Using FLEUR MaX-R8.1 at the PBEsol level, we computed the minimum direct gaps of 9 crystals that contain oxygen. The table collects these results. We did not relax the structures again, since they had already been relaxed with r2SCAN. The mean atomic mass in the table is not a result of the calculations. It follows from the formula alone.

```
crystal,structure,mean atomic mass (u),minimum direct gap (eV)
CsKNb2O6,P4/mmm,45.38,1.4
GaAg2BiO4,P-3m1,69.80,1.6
AlGaAu2O4,R-3m,69.33,1.7
ZrSn2PbO6,Fm-3m,63.18,1.7
YAgO2,R-3m,57.19,3.1
Sr2ZrHfO6,Fm-3m,54.09,3.5
MgO2,Pa-3,18.77,4.0
MgO,NiAs type,20.15,4.4
Sr2SiO4,I4/mmm,38.19,4.5
```

Crystals with a higher mean atomic mass mostly have a smaller minimum direct gap, although this is a tendency rather than a strict rule. The tendency does not hold for AlGaAu2O4 and CsKNb2O6. The mean atomic mass of AlGaAu2O4 is higher, 69.33 u against 45.38 u, but its minimum direct gap, 1.7 eV, is larger than that of CsKNb2O6, 1.4 eV. One more exception: the mean atomic mass is higher for Sr2SiO4 (38.19 u) than for MgO2 (18.77 u), but the minimum direct gap of Sr2SiO4, 4.5 eV, is larger than the 4.0 eV found for MgO2. Of the crystals in the table, Sr2SiO4 has the largest minimum direct gap, 4.5 eV, and CsKNb2O6 has the smallest, 1.4 eV.